A look at density, volume per atom and minimum direct gap in crystals that contain selenium

For 15 crystals that contain selenium, we calculated the density, volume per atom and minimum direct gap. The calculations used rVV10 and were carried out in the unnamed plane-wave code.

| crystal | structure | density (g/cm³) | volume per atom (Å³) | minimum direct gap (eV) |
|---|---|---|---|---|
| W2TeSe3 | P3m1 | 9.0 | 22.59 | 1.017 |
| W3MoTeSe7 | Cm | 8.3 | 22.06 | 1.152 |
| WSeS | P-6m2 | 8.2 | 19.93 | 0.785 |
| WMo3Te3Se5 | P3m1 | 7.5 | 23.20 | 0.294 |
| WMoSe3S | P3m1 | 7.4 | 20.61 | 0.841 |
| Pb3SeO6 | Cmcm | 6.8 | 19.54 | 1.676 |
| Hf3Se2S4 | P-3m1 | 6.4 | 23.71 | 1.321 |
| MoSeS | Pnma | 5.7 | 20.08 | 1.249 |
| Sn4TeSeSO | Pm | 5.4 | 28.13 | 0.791 |
| Ge2Sn2Se3S | Pm | 5.2 | 26.23 | 0.878 |
| Sc2TeSe2 | R3m | 4.7 | 26.34 | 1.067 |
| Zr3TiSe3S5 | P3m1 | 4.3 | 23.34 | 0.305 |
| Zr2SeS3 | P3m1 | 4.2 | 23.80 | 1.014 |
| MgSc2Se4 | R-3m | 3.6 | 27.98 | 1.813 |
| SeC | P2_13 | 2.9 | 25.93 | 1.585 |

The volume per atom is largest for Sn4TeSeSO (28.13 Å³) and smallest for Pb3SeO6 (19.54 Å³). Crystals with a larger volume per atom tend to have a lower density. Compare W2TeSe3 with Pb3SeO6. The volume per atom is 22.59 Å³ for W2TeSe3 and 19.54 Å³ for Pb3SeO6. The density is 9.0 g/cm³ for W2TeSe3 and 6.8 g/cm³ for Pb3SeO6. So W2TeSe3 has the larger volume per atom but the higher density. The atoms of W2TeSe3 take up more volume than those of Pb3SeO6. Even so, W2TeSe3 has the higher density. Its mean atomic mass is 122 u, while that of Pb3SeO6 is 80 u. Because density is mass per volume, the heavier atoms decide the outcome. The volume per atom barely separates WSeS (19.93 Å³) from MoSeS (20.08 Å³). The density does, at 8.2 g/cm³ and 5.7 g/cm³. Crystals that contain molybdenum number 4 here. They have a mean volume per atom of 21.49 Å³, while the others have one of 24.32 Å³.